The table below lists the maximum atomic spin moments of 13 crystals that contain lanthanum, as calculated with r2SCAN in VASP 6.6.1. The crystal structures had been relaxed with PBEsol before these calculations. The mean atomic mass is included for reference. It is derived from the formula, not from the calculations.

| crystal | structure | mean atomic mass (u) | max. spin moment of an atom (μB) |
|---|---|---|---|
| LaRu2BiO6 | R32 | 65 | 0.769 |
| LaRu3Pb2 | P6/mmm | 143 | 0.589 |
| LaPrCl6 | P-6 | 62 | 1.854 |
| LaFePdGe2 | F222 | 89 | 2.779 |
| LaMnGa2 | P4/mmm | 83 | 3.726 |
| LaCo5 | P6/mmm | 72 | 1.686 |
| LaGa2FeO6 | I-42m | 43 | 4.038 |
| LaCo3Ni2 | Cmmm | 72 | 1.678 |
| LaMnAu2 | P4/mmm | 147 | 4.157 |
| LaMn2Si2 | I4/mmm | 61 | 2.307 |
| LaFe2BiO6 | P4/mmm | 56 | 3.374 |
| LaSmCl6 | P-6 | 63 | 4.942 |
| LaTiGe | P4/nmm | 86 | 0.797 |

In this table, the maximum atomic spin moment and the mean atomic mass show no clear relation. LaSmCl6 shows the largest maximum atomic spin moment in the table (4.942 μB), while the smallest belongs to LaRu3Pb2 (0.589 μB).